For 19 crystals that contain copper, the table gives the volume per atom, electron mean free path at 300 K, formation energy and density, as calculated with r2SCAN in the unnamed plane-wave code.

```
crystal	structure	volume per atom (Å³)	electron mean free path at 300 K (nm)	formation energy (eV/atom)	density (g/cm³)
V7Cu	Im-3m	12.972	1.53	0.051	6.72
TiAl2Cu	P-6m2	14.818	9.79	-0.259	4.63
In4NiCu	P4/mmm	20.067	19.35	-0.138	8.02
TiAl5Cu	P4/mmm	15.660	5.13	-0.249	3.73
MgCu2	cubic Laves	14.046	18.37	-0.128	5.97
Al3NiCu2	P4/mmm	12.477	22.02	-0.377	5.92
TiAlCu2	P4mm	13.574	6.11	-0.215	6.18
CaCu2Ge2	I4/mmm	17.235	12.82	-0.414	6.02
AlCuWMo	F-43m	14.604	7.26	0.155	10.53
CuPt2	CdI2 type	14.197	10.87	-0.122	17.69
CuRu5	P-6m2	13.315	5.59	0.090	11.82
Cu3Ge	Cu3Au type	12.382	12.99	0.032	8.83
AlCu2Ag	P4mm	13.654	16.36	-0.058	7.96
TiAlCuRh	F-43m	13.816	2.51	-0.675	7.25
NiCu2Pt	P4/mmm	12.237	14.25	-0.067	12.92
Y3Zn2Cu	P4/mmm	22.008	2.93	-0.345	5.80
AlCuIr	P3m1	13.510	6.91	-0.242	11.58
TiCuMo	P4/nmm	14.479	9.90	-0.170	7.93
CuO	P4_2/mmc	10.734	3.51	-0.711	6.15
```

Sorting by electron mean free path at 300 K gives no clear order in the formation energy. Mean electron mean free path at 300 K: 18.54 nm for the 3 crystals that contain nickel, 8.29 nm for the rest. Though CaCu2Ge2 and Cu3Ge differ little in electron mean free path at 300 K (12.82 nm against 12.99 nm), their formation energies differ clearly (-0.414 eV/atom against 0.032 eV/atom).